Computed values for crystals that contain nickel: elastic constant C13, shear modulus and elastic constant C12

Here is what I got for 6 crystals that contain nickel. The table lists their elastic constant C13, shear modulus and elastic constant C12, all calculated with PET-OMat-S in UPET.

| crystal | C13 (GPa) | shear modulus (GPa) | C12 (GPa) |
|---|---|---|---|
| Ni3SO6 (R3) | 77.7 | 81.15 | 126.95 |
| Co4NiSi10 (I4/m) | 132.3 | 62.32 | 123.07 |
| CdNiS2 (R3m) | 50.1 | 10.84 | 54.69 |
| V2NiPtSi2 (R3m) | 110.2 | 56.58 | 121.10 |
| Co3Ni3Pt (R3m) | 113.6 | 96.08 | 147.70 |
| MnAlInNi (P4/mmm) | 88.2 | 57.76 | 58.60 |

Co3Ni3Pt has the highest shear modulus in the table at 96.08 GPa, and CdNiS2 has the lowest shear modulus at 10.84 GPa. I see a tendency for a higher shear modulus to come with a higher elastic constant C12, with a few entries that don't follow it. It doesn't hold for every pair. For MnAlInNi I get a shear modulus of 57.76 GPa and an elastic constant C12 of 58.60 GPa, for V2NiPtSi2 a shear modulus of 56.58 GPa and an elastic constant C12 of 121.10 GPa, so MnAlInNi has the higher shear modulus but its elastic constant C12 is lower.